This section collects work function and density of states near the Fermi level for 8 films that contain platinum. The values are results of BLYP calculations carried out with SIESTA. The geometries were taken from an earlier relaxation with PBEsol.

```
crystal,crystal structure,film,work function (eV),DOS within 0.2 eV of the Fermi level (states/eV per atom)
Li2Pt3B(001),P4_332,8.4 Å,3.97,0.3
BaPtAs(001),P2_13,13.4 Å,2.62,0.4
LaPt2SiGe(010),–,"11 Å, La at the surface",3.46,0.5
PdPtBiSb(11-20),P3m1,4.2 Å,3.47,0.5
PtSi(001),Pnma,5.9 Å,4.34,0.5
CuPt(10-10),R-3m,4.7 Å,4.98,0.8
FeCoPt2(110),Pmmm,8.7 Å,4.59,1.0
AgAu2Pt3(010),Amm2,4.2 Å,4.67,1.1
```

The work function and the density of states near the Fermi level tend to rise together: a larger work function usually comes with a higher density of states near the Fermi level. Not every pair follows the rule. For Li2Pt3B(001) the work function is 3.97 eV and for LaPt2SiGe(010) it is 3.46 eV, yet the density of states near the Fermi level of Li2Pt3B(001) (0.3 states/eV per atom) is lower than that of LaPt2SiGe(010) (0.5 states/eV per atom). Among these crystals, CuPt(10-10) has the largest work function (4.98 eV), while BaPtAs(001) has the smallest (2.62 eV).